Computed minimum direct gaps of crystals that contain arsenic

In PySCF, we ran PBEsol calculations on 13 crystals that contain arsenic. The table holds the resulting minimum direct gaps. Note the two steps: the structures were relaxed with r2SCAN, and the properties were calculated afterwards with a different method. You do not need a calculation for the mean atomic mass: it is determined by the formula alone.

| crystal | structure | mean atomic mass (u) | minimum direct gap (eV) |
|---|---|---|---|
| CsZnAs | P-6m2 | 91.1 | 0.350 |
| Al2In2As3P | Pm | 67.4 | 0.697 |
| SrCa2As2 | P-3m1 | 63.5 | 1.590 |
| Al3GaIn2As6 | P3m1 | 69.2 | 0.200 |
| Al5AsP4 | I-4 | 33.4 | 1.845 |
| AlAs | P4_2/mnm | 51.0 | 1.490 |
| AlAs | Pa-3 | 51.0 | 0.344 |
| SrZn2As2 | P-3m1 | 73.6 | 0.240 |
| CsHgAs3O6 | R3 | 59.5 | 1.771 |
| Ga4AsP3 | P-43m | 55.8 | 1.186 |
| CsZnAs3O6 | R3 | 47.2 | 2.917 |
| CsCdAs3O6 | R3 | 51.5 | 2.605 |
| Ga2AsP | P-4m2 | 61.3 | 0.937 |

On the whole, the minimum direct gap falls as the mean atomic mass rises: where the mean atomic mass is higher, the minimum direct gap is mostly smaller. SrCa2As2 and AlAs (Pa-3) go against this tendency. The mean atomic mass is 63.5 u for SrCa2As2 and 51.0 u for AlAs (Pa-3), so it is higher for SrCa2As2, but the minimum direct gap of SrCa2As2 is larger: 1.590 eV compared with 0.344 eV. The series CsZnAs3O6 2.917 eV, CsCdAs3O6 2.605 eV, CsHgAs3O6 1.771 eV replaces one element by the next one down its group, and each replacement lowers the minimum direct gap.